### Calculated minimum direct gap, density, volume per atom and formation energy of crystals that contain potassium

For 18 crystals that contain potassium, the minimum direct gap, density, volume per atom and formation energy were calculated with PBE in GPAW and are given below.

| crystal | structure | minimum direct gap (eV) | density (g/cm³) | volume per atom (Å³) | formation energy (eV/atom) |
|---|---|---|---|---|---|
| KNbO3 | P4mm | 2.49 | 4.45 | 13.4 | -2.5464 |
| KSrLaWO6 | F-43m | 2.59 | 5.69 | 15.9 | -2.6029 |
| KAlF4 | I-4m2 | 6.43 | 2.36 | 16.6 | -3.2229 |
| KScHg2F8 | Cm | 2.62 | 4.01 | 22.0 | -2.4517 |
| K2HCl | P4/mbm | 3.85 | 1.85 | 25.7 | -1.0086 |
| K2Na2PBr | P4mm | 0.25 | 2.05 | 31.7 | -0.7685 |
| K3BrCl2 | P-6m2 | 4.34 | 2.19 | 33.9 | -1.9110 |
| RbK2ScCl6 | Fm-3m | 4.10 | 2.03 | 34.5 | -2.0387 |
| K4Br3Cl | Pm-3m | 4.49 | 2.48 | 36.1 | -1.8789 |
| K2Au2I3F3 | Fmm2 | 0.65 | 4.15 | 36.4 | -1.2006 |
| KTlBr2 | P-3m1 | 3.21 | 4.38 | 38.2 | -1.3723 |
| K6ZnTe4 | P6_3mc | 1.62 | 3.06 | 40.0 | -0.9652 |
| CsKPdBr4 | Pmmm | 1.26 | 3.52 | 40.3 | -1.2903 |
| KPbBr3 | cubic perovskite | 1.69 | 3.80 | 42.5 | -1.2857 |
| K3I2Br | P-3m1 | 3.80 | 2.90 | 43.0 | -1.6845 |
| RbK3Te4Se | Imm2 | 0.94 | 3.37 | 43.4 | -0.6026 |
| K4P3I3 | Cm | 1.89 | 2.19 | 47.8 | -0.8150 |
| KSrI3 | P4/mbm | 3.47 | 3.38 | 49.8 | -1.7199 |

A larger minimum direct gap mostly goes with a lower formation energy. K2HCl has a larger minimum direct gap than KNbO3, 3.85 eV against 2.49 eV, but a higher formation energy, -1.0086 eV/atom against -2.5464 eV/atom. This runs against the trend.